**Calculated effective hole mass and minimum direct gap of crystals that contain germanium**

For 14 crystals that contain germanium I have computed the effective hole mass and minimum direct gap with r2SCAN, using VASP. The results are collected in the table below. The geometries come from an earlier relaxation with PBEsol. I have included the mean atomic mass for reference. It is taken from the formula, not computed.

```
crystal        structure  mean atomic mass (u)  hole mass (mₑ)  minimum direct gap (eV)
Li4Ti2SiGeO10      P-4m2                  21.3            1.55                     4.27
Si3GeO8             Cmmm                  23.7            1.27                     4.69
SiGeO4              Cmmm                  27.5            1.27                     3.84
SiGeO4          I4_1/amd                  27.5            1.52                     2.86
Ti2GeO6             C222                  29.4            2.34                     4.21
SiGeSn2O8           Cmm2                  38.8            1.51                     2.15
SiGeSn2O8           Cmmm                  38.8            1.40                     2.16
ZnGeN2              R-3m                  41.5            0.63                     1.53
GeSn3O8             C2/m                  46.4            1.45                     1.57
HfGeO4            Pmn2_1                  52.5            1.74                     2.74
Hf3GeO8             P2/m                  61.3            1.89                     3.08
Ge7Se4S3             R3m                  65.7            0.09                     0.37
Ge5Te4S               Cm                  90.6            0.06                     0.47
Ge2Bi2Te4Se           Cm                 128.1            0.10                     0.47
```

A larger minimum direct gap goes, in most cases, with a larger effective hole mass. Consider Si3GeO8 and HfGeO4. The minimum direct gap is 4.69 eV for Si3GeO8 and 2.74 eV for HfGeO4, so Si3GeO8 has the larger minimum direct gap. Its effective hole mass, however, is smaller: 1.27 mₑ, as against 1.74 mₑ. SiGeO4 (Cmmm) and SiGeSn2O8 (Cmm2) also run against the tendency: the minimum direct gap is 3.84 eV for SiGeO4 (Cmmm) and 2.15 eV for SiGeSn2O8 (Cmm2), yet the effective hole mass is 1.27 mₑ for SiGeO4 (Cmmm) and 1.51 mₑ for SiGeSn2O8 (Cmm2), so the effective hole mass of SiGeO4 (Cmmm) is smaller. I have separated the 10 crystals that contain oxygen from the rest. Their mean effective hole mass is 1.59 mₑ, against 0.22 mₑ for the others. No crystal in the table exceeds Ti2GeO6 in effective hole mass (2.34 mₑ), and none falls below Ge5Te4S (0.06 mₑ).